The table lists the density and volume per atom of 10 crystals of space group Fd-3m, calculated with PBE in VASP. Unlike the other columns, the mean atomic mass came from the formula rather than from the calculations.

```
crystal,density (g/cm³),mean atomic mass (u),volume per atom (Å³)
SnTe,7.13,123.16,28.7
Ti2Ga3,3.66,60.98,27.6
CsRu,7.14,116.99,27.2
ZrTa,11.27,136.09,20.1
TmH,7.18,84.97,19.7
SiCl,2.84,31.77,18.6
Al,2.57,26.98,17.5
LiTi,2.64,27.40,17.2
MgRe,11.24,105.26,15.6
ZnC3,4.26,25.35,9.9
```

Where the density was higher, the mean atomic mass was usually higher too. Against this, TmH had a higher density than SnTe (7.18 g/cm³ and 7.13 g/cm³), while its mean atomic mass was lower (84.97 u and 123.16 u).